Crystals of space group P-6m2: mean nearest-neighbour distance and density

For 16 crystals of space group P-6m2 we have calculated the mean nearest-neighbour distance and density with PET-MAD-S 1.6, using UPET, and the results are collected in the following table.

```
crystal,mean nearest-neighbour distance (Å),density (g/cm³)
Li2AgSbO4,2.054,4.85
Sc2GaN3,2.087,4.43
Cd3Si3B2C2,2.129,5.43
ZrHf5N6,2.259,12.74
TaCo6W,2.460,13.06
Si2GeSn,2.461,4.24
Y2GaInS6,2.529,3.89
HfNbP2,2.536,8.08
Ir3Mo,2.722,19.16
Pt2SnBi,2.756,13.77
KIn9CoNi,2.788,7.01
Al4Ag,2.833,4.41
Ti6GaIn,2.868,5.71
Ga5Cd,2.930,6.82
Mg14AlCd,3.108,2.28
Rb4PBr,3.383,3.33
```

The mean nearest-neighbour distance spans a range from 2.054 Å for Li2AgSbO4 up to 3.383 Å for Rb4PBr. One looks in vain here for a clear link between the mean nearest-neighbour distance and the density. In mean nearest-neighbour distance, TaCo6W and Si2GeSn are almost alike, at 2.460 Å and 2.461 Å. In density they are not: TaCo6W has 13.06 g/cm³, Si2GeSn has 4.24 g/cm³.